**Table of Fermi velocity and bulk modulus for crystals of the CsCl type**

Listed are 11 crystals of the CsCl type with their Fermi velocity and bulk modulus, as calculated in VASP with r2SCAN+rVV10.

| crystal | mean Fermi velocity (×10⁵ m/s) | bulk modulus (GPa) |
|---|---|---|
| LaCd | 3.03 | 46.83 |
| LaIn | 4.16 | 53.53 |
| CdAg | 15.16 | 96.37 |
| MgAu | 13.66 | 96.66 |
| MnAg | 8.37 | 103.05 |
| ZrCu | 2.93 | 130.46 |
| CuPd | 4.11 | 182.19 |
| HfRu | 8.02 | 216.29 |
| AlRh | 6.14 | 220.06 |
| AlRu | 5.84 | 228.52 |
| AlIr | 5.08 | 258.06 |

In bulk modulus, the table spanned 46.83 GPa (LaCd) to 258.06 GPa (AlIr). The Fermi velocity and the bulk modulus did not follow each other in any clear way here.